For 9 crystals that contain antimony, the volume per atom, Poisson's ratio, Debye temperature and estimated Vickers hardness were calculated with PET-OMat-S using UPET, and the results are given below.

```
crystal,volume per atom (Å³),Poisson's ratio,elastic Debye temperature (K),estimated Vickers hardness (GPa)
AlBSb2 (R3m),24.155,0.252,315.0,5.5
Ga4B3Sb7 (R3m),24.732,0.257,279.1,5.1
Ga3SbAs2 (P3m1),25.877,0.240,282.4,5.0
Al3In3Sb2AsP3 (Pmm2),26.696,0.277,285.2,4.3
Ga4Sb3P (P-43m),27.573,0.244,268.8,4.6
Al2Ga2Sb3P (Cmm2),27.608,0.250,289.2,4.7
In4SbAsP2 (R3m),29.629,0.275,237.9,3.7
Al3InSb3As (R3m),29.889,0.269,262.9,4.0
GaIn3Sb4 (Cm),34.882,0.289,186.4,2.7
```

The Poisson's ratio ranges from 0.240 for Ga3SbAs2 to 0.289 for GaIn3Sb4. For most crystals in the table, a higher estimated Vickers hardness is accompanied by a lower Poisson's ratio. One deviation is found for Ga4B3Sb7 and Ga4Sb3P. The estimated Vickers hardness is 5.1 GPa for Ga4B3Sb7 and 4.6 GPa for Ga4Sb3P, while the Poisson's ratio is 0.257 and 0.244, so the Poisson's ratio of Ga4B3Sb7 is higher despite its higher estimated Vickers hardness. When the table is divided into the 4 crystals that contain indium and the rest, mean values of the Poisson's ratio of 0.278 and 0.249 are found.